Elastic constant C13, minimum direct gap, shear modulus and volume per atom of crystals of four elements

Listed: elastic constant C13, minimum direct gap, shear modulus and volume per atom of 9 crystals of four elements, computed with PBEsol in the unnamed plane-wave code.

| crystal | structure | C13 (GPa) | minimum direct gap (eV) | shear modulus (GPa) | volume per atom (Å³) |
|---|---|---|---|---|---|
| TiZn2PbO6 | R3 | 113.6 | 1.61 | 61 | 11.2 |
| TiSnPb2O6 | P4mm | 84.6 | 2.23 | 53 | 13.2 |
| BeAl2SiP4 | I-42m | 65.6 | 1.17 | 55 | 18.5 |
| HfZnCu2Se4 | I-4 | 62.9 | 1.35 | 16 | 22.4 |
| Mg2Cd4SeS5 | P3m1 | 40.9 | 0.94 | 17 | 24.5 |
| MgBe3SeS3 | R3m | 38.2 | 2.27 | 37 | 16.7 |
| Al4CdAs4Te | R3m | 36.5 | 0.73 | 31 | 24.7 |
| Zn6Te3SeS2 | P31m | 33.9 | 0.32 | 26 | 24.0 |
| Mg2CdHgTe4 | P3m1 | 26.4 | 0.57 | 12 | 33.9 |

A tendency is seen: as the volume per atom rises, the elastic constant C13 mostly falls. The trend is not followed by HfZnCu2Se4 and MgBe3SeS3. The volume per atom of HfZnCu2Se4 is larger (22.4 Å³, against 16.7 Å³ for MgBe3SeS3), while the elastic constant C13 of HfZnCu2Se4, at 62.9 GPa, is higher than the 38.2 GPa of MgBe3SeS3.

Of all entries, TiZn2PbO6 has the highest elastic constant C13 (113.6 GPa) and Mg2CdHgTe4 the lowest (26.4 GPa). A mean elastic constant C13 of 32.3 GPa is found for the 3 crystals that contain tellurium, against 67.6 GPa for the rest.